### Computed density, minimum optical phonon frequency, shear modulus and longitudinal speed of sound for a set of crystals that contain zinc

For 8 crystals that contain zinc, the density, minimum optical phonon frequency, shear modulus and longitudinal speed of sound were calculated with PET-MAD-S 1.6 using UPET 0.3.1, and the results are collected in the following table.

```
crystal            density (g/cm³)  min. optical phonon at Γ (cm⁻¹)  shear modulus (GPa)  longitudinal speed of sound (km/s)
ZnSiO3 (R3c)                   5.6                            124.8                152.2                                8.99
Mg2ZnSeS2 (Cm)                 3.1                             82.5                 23.5                                5.38
ZnIrRuSn (P4mm)               13.2                            101.8                 87.8                                4.83
ZnGeSbP (Pmm2)                 5.0                             74.4                 30.7                                4.50
ZnSnAs2 (P3m1)                 5.4                             48.2                 30.3                                4.19
Zn2CdHg2S5 (Imm2)              5.8                             24.1                 20.0                                3.92
ZnHgTeS (R3m)                  6.5                             32.5                 19.3                                3.42
ZnCd4Te5 (R3m)                 5.7                             18.2                 13.4                                3.18
```

- In these crystals, a higher longitudinal speed of sound generally goes along with a higher minimum optical phonon frequency.
- Comparing Mg2ZnSeS2 with ZnIrRuSn shows a departure from the tendency: Mg2ZnSeS2 has the higher longitudinal speed of sound (5.38 km/s versus 4.83 km/s) but the lower minimum optical phonon frequency (82.5 cm⁻¹ versus 101.8 cm⁻¹).
- At 8.99 km/s, the longitudinal speed of sound of ZnSiO3 is highest among these crystals, and at 3.18 km/s, that of ZnCd4Te5 is lowest.